# Elastic constant C11, density and elastic constant C12 across crystals of space group I-4m2

The table lists the elastic constant C11, density and elastic constant C12 of 9 crystals of space group I-4m2, calculated with SevenNet-0 in SevenNet. The mean atomic mass does not come from the calculations. It follows from the formula.

| crystal | C11 (GPa) | density (g/cm³) | mean atomic mass (u) | C12 (GPa) |
|---|---|---|---|---|
| CsKNClO8 | 34.39 | 2.84 | 29.12 | 17 |
| MgGaCd | 56.61 | 4.76 | 68.81 | 13 |
| In5Sb2P3 | 63.20 | 4.99 | 91.05 | 29 |
| Si2Ge3Sn | 83.46 | 4.51 | 65.46 | 42 |
| Si4Ge5Pb | 88.76 | 4.70 | 68.27 | 43 |
| In5As2P3 | 90.00 | 4.93 | 81.69 | 33 |
| Al3As2P | 129.96 | 3.21 | 43.63 | 40 |
| ZrVNiSi2 | 171.48 | 5.77 | 51.41 | 174 |
| HfVCoSi2 | 179.89 | 7.95 | 68.91 | 185 |

- The elastic constant C11 ranges from 34.39 GPa for CsKNClO8 to 179.89 GPa for HfVCoSi2.
- The table shows a tendency for the elastic constant C12 to increase with the elastic constant C11.
- Compare In5As2P3 with Si2Ge3Sn: In5As2P3 has the higher elastic constant C11 (90.00 GPa versus 83.46 GPa) but the lower elastic constant C12 (33 GPa versus 42 GPa).
- We split the table: the 4 crystals that contain silicon average 130.90 GPa in elastic constant C11, the others 74.83 GPa.